**Table of mean nearest-neighbour distance, density and band gap for crystals with the spinel structure**

The workflow computed mean nearest-neighbour distance, density and band gap for 15 crystals with the spinel structure. It used r2SCAN as the method and VASP as the program. The results are collected in the following table. The mean atomic mass is fixed by the composition. The calculations play no part in it.

```
crystal	mean nearest-neighbour distance (Å)	density (g/cm³)	band gap (eV)	mean atomic mass (u)
Cr2FeTe4	2.65	6.1	0.0	95.75
Y2CdS4	2.62	3.9	1.6	59.78
Sc2CdS4	2.55	3.5	1.4	47.22
MgIn2S4	2.51	4.0	2.2	54.60
ZnAl2Se4	2.49	4.9	2.1	62.18
CoNi2S4	2.16	5.0	0.0	43.51
Ti2MnO4	2.02	4.5	0.0	30.67
V2MnO4	2.01	4.8	0.0	31.55
MnFe2O4	1.98	5.1	0.0	32.95
Ga2CoO4	1.98	6.0	1.5	37.48
LiNb2O4	1.97	5.4	0.0	36.68
SiSn2N4	1.92	6.7	2.0	45.93
Si2GeN4	1.88	5.0	3.7	26.40
Mg2GeO4	1.86	4.4	4.0	26.46
Mg2SiO4	1.78	3.6	6.0	20.10
```

For Cr2FeTe4, the mean nearest-neighbour distance is 2.65 Å. No other crystal in the table reaches this value. At the other end, Mg2SiO4 has the smallest mean nearest-neighbour distance, 1.78 Å. In this table, a larger mean nearest-neighbour distance tends to go with a higher mean atomic mass. The tendency has exceptions.

Compare Ti2MnO4 with SiSn2N4. The mean nearest-neighbour distance is 2.02 Å for Ti2MnO4 and 1.92 Å for SiSn2N4, so it is larger for Ti2MnO4. The mean atomic mass is 30.67 u for Ti2MnO4 and 45.93 u for SiSn2N4, which is lower for Ti2MnO4. Cr2FeTe4 and Y2CdS4 have nearly the same mean nearest-neighbour distance, 2.65 Å and 2.62 Å. Their mean atomic mass differs clearly, with 95.75 u for Cr2FeTe4 and 59.78 u for Y2CdS4.